# Crystals of space group P2/m: effective hole mass, density and mean nearest-neighbour distance

For 7 crystals of space group P2/m, effective hole mass, density and mean nearest-neighbour distance were computed. The method was PBE, and the program was VASP. The table shows the results.

| crystal | hole mass (mₑ) | density (g/cm³) | mean nearest-neighbour distance (Å) |
|---|---|---|---|
| SiSn3O8 | 1.68 | 6.210 | 1.959 |
| HfSn3O8 | 1.58 | 7.250 | 2.092 |
| Mg2ZnGeO4 | 1.27 | 4.809 | 2.158 |
| HfZn4SnO8 | 1.22 | 6.738 | 1.983 |
| Sc2AlGaN4 | 0.56 | 4.876 | 2.145 |
| YAl5N6 | 0.51 | 4.451 | 2.047 |
| Si5Ge | 0.20 | 2.820 | 2.374 |

Crystals with a higher density mostly have a larger effective hole mass as well. HfSn3O8 does not follow this. Its density is higher than that of SiSn3O8, 7.250 g/cm³ against 6.210 g/cm³. Yet its effective hole mass is smaller: 1.58 mₑ against 1.68 mₑ. Mg2ZnGeO4 and Sc2AlGaN4 have nearly the same density, 4.809 g/cm³ and 4.876 g/cm³. Their effective hole mass differs clearly: 1.27 mₑ against 0.56 mₑ. The density is highest for HfSn3O8 (7.250 g/cm³) and lowest for Si5Ge (2.820 g/cm³).